## Calculated mean nearest-neighbour distance and formation energy of crystals that contain carbon

Using CP2K 2026.2, the mean nearest-neighbour distance and formation energy were calculated at the PBE level for 13 crystals that contain carbon, and the values are summarised in the following table.

<table>
<tr><th>crystal</th><th>mean nearest-neighbour distance (Å)</th><th>formation energy (eV/atom)</th></tr>
<tr><td>Si2CO6 (C2)</td><td>1.50</td><td>−2.039</td></tr>
<tr><td>Ti2CN (P3m1)</td><td>2.13</td><td>−1.356</td></tr>
<tr><td>Zr4C3N (R-3m)</td><td>2.31</td><td>−1.196</td></tr>
<tr><td>Hf2NbC3 (Immm)</td><td>2.28</td><td>−0.941</td></tr>
<tr><td>TiTa3C4 (Pm-3m)</td><td>2.22</td><td>−0.832</td></tr>
<tr><td>Zr3AlC2 (P6_3/mmc)</td><td>2.42</td><td>−0.807</td></tr>
<tr><td>CO2 (Pna2_1)</td><td>1.40</td><td>−0.806</td></tr>
<tr><td>Ta5VC6 (Pmmm)</td><td>2.20</td><td>−0.686</td></tr>
<tr><td>TaNbSiC (R3m)</td><td>2.32</td><td>−0.436</td></tr>
<tr><td>HfC (WC type)</td><td>2.36</td><td>−0.300</td></tr>
<tr><td>YTiC4 (Pmmm)</td><td>1.85</td><td>0.115</td></tr>
<tr><td>Li2C3 (C2/m)</td><td>1.72</td><td>0.263</td></tr>
<tr><td>Si2Sn3C3 (Amm2)</td><td>2.01</td><td>0.917</td></tr>
</table>

Zr3AlC2 shows the largest mean nearest-neighbour distance (2.42 Å) and CO2 the smallest (1.40 Å). We find no evident correlation between the mean nearest-neighbour distance and the formation energy across these crystals.